## Data set: density of states near the Fermi level and lattice parameter a of crystals of the CsCl type

The table below gives calculated density of states near the Fermi level and lattice parameter a for 18 crystals of the CsCl type, obtained with optB86b-vdW as implemented in VASP.

```
crystal  DOS within 0.2 eV of the Fermi level (states/eV per atom)  a (Å)
ThBi                                                         1.087   3.91
GaPb                                                         0.467   3.69
YZn                                                          1.146   3.54
CaPd                                                         0.378   3.49
ScAg                                                         0.848   3.40
ScAl                                                         0.403   3.36
InPd                                                         0.382   3.28
WMo                                                          0.535   3.16
TaRu                                                         1.528   3.16
ReW                                                          0.890   3.14
MnPt                                                         0.610   3.10
AlRu                                                         0.799   2.99
AlCu                                                         0.335   2.98
MnMo                                                         1.488   2.97
LiPd                                                         0.346   2.96
TiCo                                                         1.187   2.95
ZnCu                                                         0.248   2.94
MnCo                                                         0.906   2.83
```

At 1.528 states/eV per atom, the density of states near the Fermi level of TaRu is the highest in the table, whereas that of ZnCu, at 0.248 states/eV per atom, is the lowest. The lattice parameter a of a crystal here gives little indication of its density of states near the Fermi level.